Using CP2K with PBE+D3, we computed volume per atom, band gap and density for 13 crystals that contain selenium. The values follow. The mean atomic mass is taken from the formula rather than computed.

| crystal | volume per atom (Å³) | mean atomic mass (u) | band gap (eV) | density (g/cm³) |
|---|---|---|---|---|
| Bi6TeSe5 (P3m1) | 30.8 | 148.0 | 0.000 | 7.976 |
| Hg4Te2SeS (Pm) | 31.5 | 146.1 | 0.000 | 7.708 |
| Bi3Se4 (R-3m) | 29.3 | 134.7 | 0.000 | 7.646 |
| LaSe (rock salt) | 28.0 | 108.9 | 0.000 | 6.472 |
| BaAg2Se2 (I4/mmm) | 24.5 | 102.2 | 0.713 | 6.926 |
| BaSe2 (C2/c) | 33.1 | 98.4 | 0.615 | 4.943 |
| NaBiSe2 (R-3m) | 27.0 | 97.5 | 1.036 | 6.003 |
| Cd4Se3S (P-43m) | 27.9 | 89.8 | 0.657 | 5.340 |
| Ga2TeSe2 (R-3m) | 24.3 | 85.0 | 0.000 | 5.820 |
| Si2GeSnSe8 (Pmmm) | 24.1 | 73.3 | 0.000 | 5.056 |
| CaCu2GeSe4 (I-4) | 24.6 | 69.5 | 0.194 | 4.689 |
| GaIn2SeS3 (P3m1) | 25.1 | 67.8 | 0.000 | 4.481 |
| KInSeO (Pmm2) | 26.2 | 62.2 | 0.000 | 3.937 |

A larger volume per atom mostly goes with a higher mean atomic mass. One case against the tendency is KInSeO versus Ga2TeSe2: volume per atom 26.2 Å³ against 24.3 Å³, but mean atomic mass 62.2 u against 85.0 u, so the mean atomic mass of KInSeO is lower. Band gaps calculated with PBE+D3 are usually smaller than measured ones.